Point defects in crystals that contain zirconium: density of states near the Fermi level and distance to the site's neighbours

None of the values in this table are measured. The density of states near the Fermi level and distance to the site's neighbours of these 10 point defects in crystals that contain zirconium come from PBEsol calculations carried out in VASP.

```
crystal     crystal structure                                          defect  DOS within 0.4 eV of the Fermi level (states/eV per atom)  mean distance to neighbours (Å)
Zr3HfN4                  C2/m                                         12.5% C                                                       0.29                            2.265
Zr2TaC2N               I4/mmm                      Ti-doped, cell of 30 atoms                                                       0.29                            2.232
ZrRuPb2O6                I4mm                                         4.17% N                                                       0.32                            2.004
Zr2HfCN2                 P3m1                                           25% S                                                       0.34                            2.643
ZrHf2TiSi4                 Pm  25% Y, +4.5% biaxial strain in the (001) plane                                                       0.37                            2.810
ZrMoN2                  P-6m2                      Pb-doped, cell of 36 atoms                                                       0.39                            2.497
ZrNiSiGe                   Pm                                        12.5% Sb                                                       0.53                            2.555
ZrRuP                    Pnma                                        12.5% As                                                       0.55                            2.648
ZrTa2N3                 P-6m2                                        16.7% Cl                                                       0.57                            2.735
Zr5Sb4               P6_3/mcm                                          10% Hf                                                       0.59                            2.972
```

Of all the crystals listed, Zr5Sb4 with 10% Hf has the largest distance to the site's neighbours (2.972 Å) and ZrRuPb2O6 with 4.17% N the smallest (2.004 Å). As a rule, the crystals with a larger distance to the site's neighbours also have a higher density of states near the Fermi level, though the rule is not strict. Zr2HfCN2 with 25% S and Pb-doped ZrMoN2 run against this: Zr2HfCN2 with 25% S has the larger distance to the site's neighbours (2.643 Å against 2.497 Å), yet its density of states near the Fermi level is lower (0.34 states/eV per atom against 0.39 states/eV per atom).